Crystals of three elements compared by formation energy and mean nearest-neighbour distance

With PBE in VASP 6.6.1, we calculate the formation energy and mean nearest-neighbour distance of 11 crystals of three elements and list them below. The column of mean atomic mass needs no calculation. We read it off the formula.

| crystal | mean atomic mass (u) | formation energy (eV/atom) | mean nearest-neighbour distance (Å) |
|---|---|---|---|
| TiWO4 (Pc) | 49 | −2.33 | 2.014 |
| Hf3SnS8 (P-4m2) | 76 | −1.01 | 2.519 |
| MgSiN2 (R-3m) | 20 | −0.91 | 1.998 |
| Ti3TaSi4 (Pm) | 55 | −0.70 | 2.492 |
| CsSb2S4 (P-1) | 72 | −0.53 | 2.556 |
| CoWSi (Amm2) | 90 | −0.30 | 2.424 |
| Zn2BrN (P3m1) | 56 | −0.18 | 2.107 |
| SrIn2Si2 (I4/mmm) | 75 | −0.08 | 2.797 |
| MnNi2Pd (P4mm) | 70 | −0.01 | 2.550 |
| TaGa6W (C2/m) | 98 | 0.00 | 2.699 |
| Si14GeSn (Amm2) | 37 | 0.04 | 2.379 |

Of all entries, SrIn2Si2 shows the largest mean nearest-neighbour distance (2.797 Å), while MgSiN2 shows the smallest mean nearest-neighbour distance (1.998 Å). On the whole, the crystals with the higher mean atomic mass also have the larger mean nearest-neighbour distance. Compare CoWSi and CsSb2S4. The mean atomic mass of CoWSi is higher, 90 u against 72 u, but its mean nearest-neighbour distance is smaller: 2.424 Å against 2.556 Å.